## The bulk modulus, elastic constant C13 and elastic constant C33 of crystals that contain scandium

The following data cover 12 crystals that contain scandium. Their bulk modulus, elastic constant C13 and elastic constant C33 were calculated with CHGNet 0.3.0, using the chgnet package.

```json
[
  {"crystal": "La2ScAlO6", "structure": "P4/mmm", "bulk modulus (GPa)": 183, "C13 (GPa)": 124, "C33 (GPa)": 287},
  {"crystal": "Sr2ScVO6", "structure": "I4/m", "bulk modulus (GPa)": 143, "C13 (GPa)": 100, "C33 (GPa)": 243},
  {"crystal": "Sc2FeRuO6", "structure": "R3", "bulk modulus (GPa)": 125, "C13 (GPa)": 99, "C33 (GPa)": 148},
  {"crystal": "Sc2TiBiO6", "structure": "R3", "bulk modulus (GPa)": 125, "C13 (GPa)": 98, "C33 (GPa)": 149},
  {"crystal": "LaScAlBiO6", "structure": "R3", "bulk modulus (GPa)": 136, "C13 (GPa)": 87, "C33 (GPa)": 210},
  {"crystal": "ScMn2BiO6", "structure": "R3", "bulk modulus (GPa)": 114, "C13 (GPa)": 80, "C33 (GPa)": 129},
  {"crystal": "ScIn3N4", "structure": "R3m", "bulk modulus (GPa)": 106, "C13 (GPa)": 80, "C33 (GPa)": 149},
  {"crystal": "ScFe2BiO6", "structure": "R3", "bulk modulus (GPa)": 105, "C13 (GPa)": 68, "C33 (GPa)": 130},
  {"crystal": "LaScFeBiO6", "structure": "R3", "bulk modulus (GPa)": 99, "C13 (GPa)": 65, "C33 (GPa)": 100},
  {"crystal": "ScFeBi2O6", "structure": "R3", "bulk modulus (GPa)": 85, "C13 (GPa)": 51, "C33 (GPa)": 104},
  {"crystal": "CsK2ScV2O8", "structure": "P-3m1", "bulk modulus (GPa)": 44, "C13 (GPa)": 25, "C33 (GPa)": 52},
  {"crystal": "CsScMo2O8", "structure": "P-3m1", "bulk modulus (GPa)": 17, "C13 (GPa)": 7, "C33 (GPa)": 15}
]
```

There is a general tendency for a higher elastic constant C13 to be accompanied by a higher bulk modulus. The tendency does not hold for Sc2FeRuO6 and LaScAlBiO6. Here the crystal with the higher elastic constant C13, Sc2FeRuO6 (99 GPa against 87 GPa), has the lower bulk modulus (125 GPa against 136 GPa).